Crystals that contain zinc: mean nearest-neighbour distance and bulk modulus

Calculated values of mean nearest-neighbour distance and bulk modulus for 13 crystals that contain zinc follow. Method: PET-OMAD-S, program: UPET. Mean atomic mass needs no calculation. The formula fixes it.

| crystal | mean nearest-neighbour distance (Å) | bulk modulus (GPa) | mean atomic mass (u) |
|---|---|---|---|
| Zn2BeCu3 (P-3m1) | 2.42 | 130.68 | 55.1 |
| Zn3CdO4 (Cm) | 1.99 | 128.79 | 46.6 |
| ZnBeS2 (R3m) | 2.15 | 83.51 | 34.6 |
| Zn5Hg3S8 (Pm) | 2.36 | 67.97 | 74.1 |
| VZn2InAs4 (I-4) | 2.42 | 64.75 | 74.5 |
| LuZnSn (half-Heusler) | 2.80 | 63.75 | 119.7 |
| ZnHg2SeS2 (I-4m2) | 2.46 | 60.28 | 101.6 |
| ZnTe (rock salt) | 2.83 | 57.19 | 96.5 |
| Zn3Cd3HgSe7 (R3m) | 2.51 | 54.58 | 91.9 |
| YZn (R-3m) | 2.97 | 50.49 | 77.1 |
| Mg4Zn2Te3S3 (Cm) | 2.47 | 46.93 | 58.9 |
| Mg2ZnTe3 (I-4m2) | 2.72 | 38.63 | 82.8 |
| ZnAl2Te4 (P-42m) | 2.64 | 35.97 | 90.0 |

As a rule, the entries with higher bulk moduli show smaller mean nearest-neighbour distances. Counterexample: LuZnSn, bulk modulus 63.75 GPa, mean nearest-neighbour distance 2.80 Å, against Mg4Zn2Te3S3, bulk modulus 46.93 GPa, mean nearest-neighbour distance 2.47 Å. The bulk modulus is higher for LuZnSn, the mean nearest-neighbour distance larger. 4 entries contain tellurium. Their bulk modulus averages 44.68 GPa, compared with 78.31 GPa for the others.